# Density of states near the Fermi level, work function and surface energy of films with (100) faces that contain tin

The density of states near the Fermi level, work function and surface energy given here for 9 films with (100) faces that contain tin are results of PBE calculations run in GPAW.

```
crystal        crystal structure    film  DOS within 0.2 eV of the Fermi level (states/eV per atom)  work function (eV)  surface energy (J/m²)
Ni3Sn(100)                  Pmmn   4.3 Å                                                       1.57                4.64                    1.3
Ni2CuSn(100)                Ama2   8.6 Å                                                       0.71                4.65                    1.1
PdSn(100)                   Pnma  12.3 Å                                                       0.41                4.33                    1.1
Cu2AuSn(100)                Ama2   4.4 Å                                                       0.45                4.49                    0.8
Cu2AgSn(100)                Ama2   6.7 Å                                                       0.40                4.46                    0.8
Ge3SnPb2(100)              I-4m2   6.7 Å                                                       0.39                4.58                    0.5
Sn(100)                 I4_1/amd  11.9 Å                                                       0.51                4.05                    0.4
Ge2Sn3(100)               P4/mbm   8.0 Å                                                       0.43                4.14                    0.3
GaSn(100)                  I-4m2  13.9 Å                                                       0.35                4.11                    0.3
```

Ni2CuSn(100) has the largest work function in the set, 4.65 eV, while Sn(100) has the smallest work function, 4.05 eV. A higher surface energy mostly goes with a larger work function in this table. An exception appears when PdSn(100) is compared with Ge3SnPb2(100). With a surface energy of 1.1 J/m² against 0.5 J/m², PdSn(100) has the higher surface energy, while its work function (4.33 eV) is smaller than that of Ge3SnPb2(100) (4.58 eV). The 3 crystals that contain copper have a mean work function of 4.53 eV. The others have a mean work function of 4.31 eV.